Table of Fermi velocity, volume per atom and density for crystals of four elements

For 9 crystals of four elements, the Fermi velocity, volume per atom and density were calculated with PBE using SIESTA 5.4.2. The results are given in the table below.

```
crystal   structure  mean Fermi velocity (×10⁵ m/s)  volume per atom (Å³)  density (g/cm³)
HfNbCN       P4/mmm                            8.07                 11.65            10.59
NiIrSiGe       P4mm                            4.72                 13.67            10.68
NiPdPtRu       Pmmm                            2.85                 13.96            13.72
NiCuPdSn      F-43m                            6.54                 14.86             9.71
PtIrWMo        Pmm2                            5.04                 15.24            18.17
TiGaAgRu      I-4m2                            3.60                 15.47             8.76
NiPdTeSe       P3m1                            4.16                 19.35             7.97
NaPdPtSb       P3m1                            4.93                 21.44             8.64
NiAgAsI         R3m                            3.55                 22.29             6.86
```

The density ranged from 6.86 g/cm³ for NiAgAsI to 18.17 g/cm³ for PtIrWMo. Crystals with a higher density generally had a smaller volume per atom, although the trend was not strict. For PtIrWMo and HfNbCN, the relation was reversed: PtIrWMo had the higher density (18.17 g/cm³, compared with 10.59 g/cm³), yet its volume per atom (15.24 Å³) was larger than that of HfNbCN (11.65 Å³). The mean atomic mass of PtIrWMo is 166.8 u, against 74.4 u for HfNbCN. This heavier average mass makes PtIrWMo the denser crystal even though its volume per atom is larger.